Table of minimum direct gaps, crystals of three elements

We calculated minimum direct gaps for 11 crystals of three elements. The runs used PBE0 in VASP 6.6.1. Results are in the table. The input structures had already been relaxed using r2SCAN+rVV10. Mean atomic mass comes from the chemical formula, not from the calculations.

```json
[
  {"crystal": "AlBN2 (Pmm2)", "mean atomic mass (u)": 16.45, "minimum direct gap (eV)": 4.98},
  {"crystal": "MgSn3O4 (P4mm)", "mean atomic mass (u)": 55.55, "minimum direct gap (eV)": 3.00},
  {"crystal": "WMo3S8 (Imm2)", "mean atomic mass (u)": 60.68, "minimum direct gap (eV)": 2.72},
  {"crystal": "ZnSn3O4 (P4mm)", "mean atomic mass (u)": 60.69, "minimum direct gap (eV)": 3.00},
  {"crystal": "GeSn3O4 (P4mm)", "mean atomic mass (u)": 61.59, "minimum direct gap (eV)": 2.83},
  {"crystal": "GePb5O8 (P-1)", "mean atomic mass (u)": 88.33, "minimum direct gap (eV)": 4.15},
  {"crystal": "SnPb5O8 (P-1)", "mean atomic mass (u)": 91.62, "minimum direct gap (eV)": 4.44},
  {"crystal": "PtSn3Se8 (P-3m1)", "mean atomic mass (u)": 98.58, "minimum direct gap (eV)": 2.24},
  {"crystal": "WMo3Te8 (Imm2)", "mean atomic mass (u)": 124.37, "minimum direct gap (eV)": 2.04},
  {"crystal": "Bi4Te3S3 (C2/m)", "mean atomic mass (u)": 131.49, "minimum direct gap (eV)": 0.98},
  {"crystal": "W3MoTe8 (Imm2)", "mean atomic mass (u)": 139.02, "minimum direct gap (eV)": 2.00}
]
```

The minimum direct gap ranges from 0.98 eV for Bi4Te3S3 to 4.98 eV for AlBN2. In most cases, a larger minimum direct gap goes with a lower mean atomic mass. Compare SnPb5O8 and WMo3S8. Minimum direct gap: 4.44 eV and 2.72 eV. Mean atomic mass: 91.62 u and 60.68 u. So SnPb5O8 has the larger minimum direct gap but the higher mean atomic mass. Grouped by whether they contain tellurium: mean minimum direct gap is 1.67 eV for the 3 that do and 3.42 eV for those that do not.